Mean nearest-neighbour distance, work function, band gap and surface energy of selected films that contain selenium

For 7 films that contain selenium I calculated mean nearest-neighbour distance, work function, band gap and surface energy with PBE. The runs were done in VASP, and the results are in the table.

| crystal | crystal structure | film | mean nearest-neighbour distance (Å) | work function (eV) | band gap (eV) | surface energy (J/m²) |
|---|---|---|---|---|---|---|
| Pb6Se5S(010) | C2/m | 6.6 Å | 2.9909 | 4.39 | 0.00 | 0.49 |
| ZnCuSe2(11-20) | R3m | 5.9 Å | 2.3708 | 5.62 | 0.00 | 0.41 |
| GaSe(11-20) | NiAs type | 5.8 Å | 2.7141 | 5.04 | 0.00 | 0.35 |
| Ag2Se(001) | P2_12_12_1 | 11.5 Å | 2.6312 | 4.86 | 0.00 | 0.26 |
| Nb2Se3(010) | P2_1/m | 6.9 Å | 2.4979 | 4.84 | 0.00 | 0.73 |
| CrSe(10-10) | NiAs type | 6.5 Å | 2.6182 | 4.55 | 0.00 | 0.43 |
| Ta2SeC(11-20) | P-6m2 | 7.9 Å | 2.2722 | 3.98 | 0.00 | 1.56 |

As surface energy goes up, work function mostly goes down: entries with a higher surface energy usually show a smaller work function. ZnCuSe2(11-20) and Ag2Se(001) do not fit the tendency. The surface energy of ZnCuSe2(11-20) is higher (0.41 J/m² against 0.26 J/m²), while its work function is larger (5.62 eV against 4.86 eV).